Effective hole mass, band gap and effective electron mass of crystals of space group R-3 that contain oxygen

This entry collects 10 crystals of space group R-3 that contain oxygen. For each one I list the effective hole mass, band gap and effective electron mass, calculated in VASP 6.6.1 at the mBJ level. The structures are not relaxed at this level. I took them from a PBEsol relaxation done beforehand.

```
crystal    hole mass (mₑ)  band gap (eV)  electron mass (mₑ)
Na2NbBiO6            4.28           1.75                0.42
TeSO6                3.23           2.47                0.74
Na2WSnO6             3.17           3.73                0.57
LiBiO3               2.92           2.39                0.55
ScGaBi2O6            2.62           3.61                0.57
ScInBi2O6            2.54           3.66                0.60
SiSn3O8              2.45           2.62                0.25
ZnCdC2O6             1.98           5.84                0.81
Li8HfO6              1.84           7.20                2.22
SiGe3O8              1.54           3.23                0.28
```

Of all rows, Li8HfO6 shows the largest band gap, at 7.20 eV. The smallest band gap belongs to Na2NbBiO6, at 1.75 eV. Crystals with a larger band gap mostly have a larger effective electron mass as well, though not in every case. Na2WSnO6 and TeSO6 do not fit the trend: band gap 3.73 eV against 2.47 eV, yet effective electron mass 0.57 mₑ against 0.74 mₑ, so the effective electron mass of Na2WSnO6 is smaller.